# Data brief: density and volume per atom of crystals that contain oxygen

Below are density and volume per atom of 13 crystals that contain oxygen. None of the values is measured. They were computed in the unnamed code with PBE+D3(BJ). Mean atomic mass is derived from the formula. It is not an output of the calculations.

| crystal | density (g/cm³) | volume per atom (Å³) | mean atomic mass (u) |
|---|---|---|---|
| CoO (WC type) | 6.7 | 9.2 | 37 |
| Sr3SnO (Pm-3m) | 5.0 | 26.7 | 80 |
| TiO2 (rutile) | 4.2 | 10.4 | 27 |
| BaTiO3 (cubic perovskite) | 6.0 | 12.8 | 47 |
| CrO2 (CdI2 type) | 4.3 | 10.8 | 28 |
| SiO2 (P6_3mc) | 3.5 | 9.6 | 20 |
| SiO2 (P4_12_12) | 2.4 | 13.9 | 20 |
| FeO (rock salt) | 6.1 | 9.8 | 36 |
| H4C6NClO2 (P1) | 1.7 | 11.3 | 11 |
| Cu2O (Pn-3m) | 6.2 | 12.8 | 48 |
| CeO2 (fluorite) | 7.1 | 13.4 | 57 |
| Hf2Pd2Se2Br2O3 (P1) | 7.2 | 19.6 | 85 |
| ZrO2 (fluorite) | 6.2 | 11.0 | 41 |

The mean atomic mass and the density tend to rise together. Crystals with a higher mean atomic mass mostly have a higher density. Compare Sr3SnO with CoO. The mean atomic mass of Sr3SnO is higher, at 80 u against 37 u. The density of Sr3SnO is lower, at 5.0 g/cm³ against 6.7 g/cm³. This breaks the trend. Sr3SnO falls below CoO in density. It does so with the heavier atoms. The explanation is volume per atom: 26.7 Å³ for Sr3SnO, 9.2 Å³ for CoO. Density is mean atomic mass divided by that volume.